### Crystals that contain silicon: volume per atom and density of states near the Fermi level

SIESTA 5.4.2 was used with PBE to calculate volume per atom and density of states near the Fermi level. The calculations cover 11 crystals that contain silicon. The table below gives the results. Unlike the other values, the mean atomic mass requires no calculation. The formula determines it.

```
crystal         structure  volume per atom (Å³)  mean atomic mass (u)  DOS within 0.2 eV of the Fermi level (states/eV per atom)
Ti3SiO4              Imm2                  10.7                    29                                                      0.433
Ni3PdSi4               Pm                  13.0                    49                                                      0.314
CoNiPtSi6            Imm2                  14.3                    53                                                      0.176
ZrCuSiAs           P4/nmm                  16.5                    64                                                      0.182
CoNi2PtSi2           P3m1                  11.9                    71                                                      0.562
PdMoSi       half-Heusler                  17.4                    77                                                      0.746
TaSi2              P6_422                  14.7                    79                                                      0.365
HfVSiGe              Pmm2                  16.4                    83                                                      0.710
LaAg3Si2           P6/mmm                  20.3                    86                                                      0.483
Ni2Pt2SiGe3            Pm                  15.1                    94                                                      0.308
Pt2SiPb            Pmc2_1                  20.6                   156                                                      0.432
```

For Pt2SiPb, the volume per atom is 20.6 Å³. No other crystal in the table reaches this value. At the other end, Ti3SiO4 has the smallest volume per atom, 10.7 Å³. The volume per atom and the mean atomic mass mostly rise together. Where the volume per atom is larger, the mean atomic mass is usually higher too.

Compare ZrCuSiAs with TaSi2. The volume per atom is 16.5 Å³ for ZrCuSiAs and 14.7 Å³ for TaSi2, so it is larger for ZrCuSiAs. The mean atomic mass is 64 u for ZrCuSiAs and 79 u for TaSi2, which is lower for ZrCuSiAs. Averaged over the 4 crystals that contain nickel, the volume per atom is 13.6 Å³. Averaged over the others, it is 16.7 Å³.

Calculations with PBE usually overestimate volumes slightly. The corresponding densities are slightly lower than measured.